**Table of band gaps for crystals that contain oxygen**

13 crystals that contain oxygen with their band gaps, calculated with LDA in CP2K. Prior structure relaxation: rev-vdW-DF2. Mean atomic mass: from the formula, not from the calculations. Measured band gaps are usually larger than those calculated with LDA.

<table>
<tr><th>crystal</th><th>band gap (eV)</th><th>mean atomic mass (u)</th></tr>
<tr><td>MoO3 (Cmcm)</td><td>0.000</td><td>35.99</td></tr>
<tr><td>CuGe2SnO5 (P3m1)</td><td>0.000</td><td>45.28</td></tr>
<tr><td>ZnPbO2 (R-3m)</td><td>0.000</td><td>76.14</td></tr>
<tr><td>CrNiO4 (Amm2)</td><td>0.000</td><td>29.11</td></tr>
<tr><td>CdSnO2 (P4/nmm)</td><td>0.000</td><td>65.78</td></tr>
<tr><td>Cu3GeO4 (Cm)</td><td>0.000</td><td>40.91</td></tr>
<tr><td>Mg2CdPbO4 (P4mm)</td><td>0.163</td><td>54.03</td></tr>
<tr><td>CoSbO3 (P4mm)</td><td>0.436</td><td>45.74</td></tr>
<tr><td>BiFeO3 (P4mm)</td><td>0.535</td><td>62.56</td></tr>
<tr><td>CdSnO2 (P4mm)</td><td>0.565</td><td>65.78</td></tr>
<tr><td>AlBCO (P3m1)</td><td>1.164</td><td>16.45</td></tr>
<tr><td>MgSnO2 (Pm)</td><td>1.492</td><td>43.75</td></tr>
<tr><td>MgSnO2 (P4/nmm)</td><td>1.740</td><td>43.75</td></tr>
</table>

Here, knowing mean atomic mass says little about band gap.